Calculated longitudinal speed of sound and minimum optical phonon frequency of crystals of space group P4/mmm

The following table gives 13 crystals of space group P4/mmm together with their longitudinal speed of sound and minimum optical phonon frequency, as obtained from PET-MAD-S 1.6 calculations run in UPET 0.3.1.

```
crystal     longitudinal speed of sound (km/s)  min. optical phonon at Γ (cm⁻¹)
RbCu4Te3                                 2.832                            -28.9
La2MgCdAg4                               2.910                            -25.5
HgPbSe2                                  3.102                             29.4
HgSnTeSe                                 3.182                            -75.3
Pb2SeS                                   3.319                            -45.3
NbAu3                                    3.424                             50.2
TiRu2W                                   5.217                            111.4
TaNbSi2                                  5.276                           -101.3
TaAl6Cu                                  5.791                             57.7
Ti4Al5Ag                                 6.409                             62.1
HfTiN2                                   6.545                            164.9
TiVCN                                    8.960                            160.6
TiVC2                                    9.169                            233.9
```

The minimum optical phonon frequency is highest for TiVC2 (233.9 cm⁻¹) and lowest for TaNbSi2 (-101.3 cm⁻¹). As a rule, though not without exceptions, the crystals whose minimum optical phonon frequency is higher also have a higher longitudinal speed of sound. Not every pair follows this pattern. Compare HgPbSe2 and TaNbSi2: HgPbSe2 has the higher minimum optical phonon frequency, 29.4 cm⁻¹ to -101.3 cm⁻¹, and still its longitudinal speed of sound, 3.102 km/s, is lower than the 5.276 km/s of TaNbSi2. If we separate out the 5 crystals that contain titanium, their minimum optical phonon frequency averages 146.6 cm⁻¹, against -17.4 cm⁻¹ for the others.

When reading the phonon table, keep in mind that negative frequencies are really imaginary ones, listed with a minus sign. Their presence tells us that the structure, as given here, is not stable.